## Elastic constant C33 and bulk modulus computed for crystals of space group I4/mmm

We calculated the elastic constant C33 and bulk modulus of 10 crystals of space group I4/mmm with EAM, using LAMMPS 22 Jul 2025. The results are listed below.

```
crystal	C33 (GPa)	bulk modulus (GPa)
WMo2	493.2	299.80
CuPt8	350.4	280.06
FePd4Pt3	312.5	254.66
MgPd2Pt5	265.3	235.42
Ta2Mo3	349.7	228.47
Ta8Pt	249.0	190.95
Fe2CoPt	199.6	175.85
Fe2CoPd	189.4	158.17
Fe2CoNi	167.9	139.99
Ag5Au4	150.0	121.74
```

- Of all entries, WMo2 has the highest elastic constant C33 (493.2 GPa) and Ag5Au4 the lowest elastic constant C33 (150.0 GPa).
- The elastic constant C33 and the bulk modulus tend to rise together: a higher elastic constant C33 usually comes with a higher bulk modulus.
- Ta2Mo3 and FePd4Pt3 run counter to this tendency. The elastic constant C33 of Ta2Mo3 (349.7 GPa) exceeds that of FePd4Pt3 (312.5 GPa), whereas the bulk modulus of Ta2Mo3 (228.47 GPa) is lower than that of FePd4Pt3 (254.66 GPa).
- In the series Fe2CoNi 167.9 GPa, Fe2CoPd 189.4 GPa, Fe2CoPt 199.6 GPa, one element moves down its group and the elastic constant C33 rises at each step.